The table below collects the work function, surface energy and density of states near the Fermi level of 13 films that contain ruthenium, all of them calculated with PBEsol in Quantum ESPRESSO 7.5.

```
crystal,crystal structure,film,work function (eV),surface energy (J/m²),DOS within 0.2 eV of the Fermi level (states/eV per atom)
CoNiCuRu(100),I-4m2,5.3 Å,5.1,2.8,1.8
NiPtRu2(010),Cm,8.0 Å,4.8,2.9,1.5
RhRu(11-20),R-3m,6.7 Å,4.5,3.1,1.5
CuRu(10-10),R-3m,5.3 Å,4.8,2.6,1.5
Ni2CuRu2(001),C2/m,16.1 Å,5.1,3.5,1.4
NiRuSi(10-10),P-62m,5.8 Å,5.1,2.4,1.1
YRu2Si2(100),I4/mmm,4.1 Å,4.4,2.4,1.0
RuSn2(101),I4/mcm,4.2 Å,4.5,1.1,0.9
TiTaRu2(110),P4/mmm,6.5 Å,4.7,2.6,0.8
PtRuRe2Si2(100),Pmn2_1,3.9 Å,4.8,2.4,0.8
TiNbAl2Ru(110),I4mm,4.3 Å,4.3,1.9,0.6
Ba2RuO4(001),I4/mmm,13.3 Å,2.0,0.4,0.6
RuWO5(010),Amm2,5.9 Å,5.0,1.1,0.5
```

Of the crystals listed, CoNiCuRu(100) has the highest density of states near the Fermi level, 1.8 states/eV per atom, and RuWO5(010) the lowest, at 0.5 states/eV per atom. The surface energy broadly follows the density of states near the Fermi level, so that crystals whose density of states near the Fermi level is higher tend to have a surface energy that is higher too. Compare CoNiCuRu(100) and Ni2CuRu2(001). Although the density of states near the Fermi level of CoNiCuRu(100) is higher (1.8 states/eV per atom against 1.4 states/eV per atom), its surface energy (2.8 J/m²) is lower than the 3.5 J/m² of Ni2CuRu2(001). A mean density of states near the Fermi level of 1.6 states/eV per atom is found for the 3 crystals that contain copper, and of 0.9 states/eV per atom for the rest.